Debye temperature, bulk modulus and Young's modulus for a set of crystals of three elements

The table below lists the Debye temperature, bulk modulus and Young's modulus of 11 crystals of three elements, as calculated with Stillinger-Weber in LAMMPS 22 Jul 2025.

| crystal | structure | elastic Debye temperature (K) | bulk modulus (GPa) | Young's modulus (GPa) |
|---|---|---|---|---|
| Cd3SeS2 | Imm2 | 302.25 | 58 | 93.2 |
| Zn6TeS5 | P3m1 | 334.79 | 105 | 91.3 |
| Zn4SeS3 | P-43m | 327.17 | 80 | 84.0 |
| Cd6Se5S | P31m | 265.85 | 55 | 82.0 |
| ZnCd3Se4 | P2_1 | 261.87 | 57 | 79.4 |
| CdHg5S6 | P31m | 219.32 | 67 | 70.8 |
| Zn7SeS6 | Imm2 | 302.83 | 80 | 70.2 |
| CdHg2Se3 | Cmc2_1 | 190.91 | 52 | 59.0 |
| Hg5Se2S3 | I-4m2 | 186.11 | 61 | 58.3 |
| Cd4Te3Se | Amm2 | 202.07 | 45 | 56.7 |
| Zn3Hg2Te5 | I-4m2 | 172.40 | 48 | 46.8 |

Crystals with a higher Young's modulus are generally found to have a higher Debye temperature as well, although the trend is not followed in every case. The trend does not hold for Cd3SeS2 and Zn4SeS3: although Cd3SeS2 has the higher Young's modulus of the two (93.2 GPa against 84.0 GPa), its Debye temperature of 302.25 K is lower than the 327.17 K of Zn4SeS3. A second departure from the trend is seen for Cd6Se5S and Zn7SeS6. Here the higher Young's modulus is held by Cd6Se5S, at 82.0 GPa as opposed to 70.2 GPa, whereas its Debye temperature of 265.85 K is lower than the value of 302.83 K calculated for Zn7SeS6. The Debye temperature ranges from 172.40 K for Zn3Hg2Te5 to 334.79 K for Zn6TeS5.